Comparing crystals of space group Cmcm that contain magnesium by lattice parameter c and volume per atom

This page gives calculated lattice parameter c and volume per atom for 6 crystals of space group Cmcm that contain magnesium. The calculations were done in SIESTA 5.4.2 at the PBE level. Unlike the other columns, the mean atomic mass needs no calculation beyond the formula.

| crystal | mean atomic mass (u) | c (Å) | volume per atom (Å³) |
|---|---|---|---|
| NaMgVO4 | 23.2 | 6.854 | 12.4 |
| Mg3CdF8 | 28.1 | 6.801 | 12.7 |
| MgCrO4 | 23.4 | 6.517 | 12.7 |
| Mg2ZnGe | 46.7 | 5.473 | 19.1 |
| LaMg2 | 62.5 | 5.638 | 28.5 |
| SrMg2 | 45.4 | 5.381 | 31.7 |

There is a rough trend that the volume per atom is smaller where the lattice parameter c is larger. LaMg2 and Mg2ZnGe do not follow this. The lattice parameter c of LaMg2 is larger (5.638 Å versus 5.473 Å), but its volume per atom of 28.5 Å³ is larger than the 19.1 Å³ of Mg2ZnGe. NaMgVO4 comes out with the largest lattice parameter c, at 6.854 Å, while SrMg2 has the smallest lattice parameter c, at 5.381 Å.